## Crystals with the wurtzite structure: computed band gaps

The table lists band gaps for 11 crystals with the wurtzite structure, calculated at the WC level with FLEUR. Structures used here come from an earlier relaxation with PBEsol. The mean atomic mass is not a calculated result but follows from the formula.

```
crystal  mean atomic mass (u)  band gap (eV)
HfN                     96.25            0.0
HgS                    116.33            0.0
CdO                     64.20            0.0
InN                     64.41            0.0
AgBr                    93.89            0.9
AgCl                    71.66            1.1
AgI                    117.39            1.2
AlP                     28.98            1.8
GaN                     41.87            1.9
AlN                     20.49            4.1
BN                      12.41            5.0
```

In AgCl 1.1 eV, AgBr 0.9 eV, AgI 1.2 eV, one element moves down its group, and the band gap rises at some steps and falls at others. Crystals with a larger band gap mostly have a lower mean atomic mass, though not without exception. Compare AgI with CdO: the band gap is 1.2 eV against 0.0 eV, while the mean atomic mass is 117.39 u against 64.20 u, so the mean atomic mass of AgI is higher despite its larger band gap.

WC usually gives band gaps below the measured values.